## Films with (111) faces that contain hydrogen: minimum direct gap and electron affinity

I calculated the minimum direct gap and electron affinity for 6 films with (111) faces that contain hydrogen with PBEsol, using Quantum ESPRESSO, and put the results in the table below.

```
crystal,crystal structure,film,minimum direct gap (eV),electron affinity (eV)
Ge4H(111),–,"13 Å, H-capped, H at the surface",0.314,4.1
Ge3H(111),–,"10 Å, H-capped, H at the surface",0.416,4.0
Si3H(111),–,"10 Å, H-capped, H at the surface",1.647,3.8
Ca2OsH6(111),Fm-3m,16.5 Å,2.655,1.2
Na2PtH6(111),Fm-3m,12.5 Å,3.737,2.1
Sr3H2F4(111),–,"10 Å, H at the surface",4.700,1.2
```

At the top end for minimum direct gap is Sr3H2F4(111) with 4.700 eV. At the bottom is Ge4H(111) with 0.314 eV. There is a general tendency for the minimum direct gap to be smaller where the electron affinity is larger, with some exceptions. It doesn't hold for Na2PtH6(111) and Ca2OsH6(111). With 2.1 eV against 1.2 eV, Na2PtH6(111) has the larger electron affinity of the two, yet its minimum direct gap (3.737 eV) is larger than that of Ca2OsH6(111) (2.655 eV).